Point defects in crystals that contain platinum: outward shift of the neighbours and defect formation energy

This table covers 9 point defects in crystals that contain platinum. It shows the outward shift of the neighbours and defect formation energy of each. The values were computed with PET-OMat-S, using UPET.

<table>
<tr><th>crystal</th><th>crystal structure</th><th>defect</th><th>mean outward shift of neighbours (Å)</th><th>defect formation energy (eV)</th></tr>
<tr><td>PdPtSi2</td><td>Pmn2_1</td><td>Si vacancy (site 1 of 2), cell of 31 atoms</td><td>0.014</td><td>1.0</td></tr>
<tr><td>Zr6Ga2Pt</td><td>P-62m</td><td>Pt-on-Ga antisite, cell of 27 atoms</td><td>-0.053</td><td>-0.4</td></tr>
<tr><td>NiPtSiGe</td><td>P2_1/m</td><td>Pt vacancy, cell of 31 atoms</td><td>-0.079</td><td>2.0</td></tr>
<tr><td>GaHg2PtPb2</td><td>R-3m</td><td>Pt vacancy, cell of 23 atoms</td><td>-0.088</td><td>0.9</td></tr>
<tr><td>Pt8Si3Ge</td><td>P2/m</td><td>Si vacancy (site 1 of 2), cell of 23 atoms</td><td>-0.045</td><td>2.5</td></tr>
<tr><td>TiPt8</td><td>I4/mmm</td><td>Pt vacancy (next to 11 Pt and 1 Ti), cell of 26 atoms</td><td>-0.047</td><td>1.5</td></tr>
<tr><td>PtTeSe</td><td>P3m1</td><td>Se-on-Pt antisite, cell of 27 atoms</td><td>0.167</td><td>1.8</td></tr>
<tr><td>PtSn2</td><td>fluorite</td><td>Sn-on-Pt antisite, cell of 24 atoms</td><td>0.162</td><td>0.8</td></tr>
<tr><td>FePt</td><td>R-3m</td><td>Pt vacancy, cell of 31 atoms</td><td>-0.046</td><td>1.7</td></tr>
</table>

The defect formation energy ranges from -0.4 eV to 2.5 eV. The low end is the Pt-on-Ga antisite in Zr6Ga2Pt. The high end is the Si vacancy in Pt8Si3Ge. No clear link between the defect formation energy and the outward shift of the neighbours appears in this table. Split the table by whether the crystals contain silicon. The 3 that do have a mean defect formation energy of 1.8 eV. The rest have 1.1 eV. Each defect is neutral. Its energy assumes that atoms come from or go to the pure elements.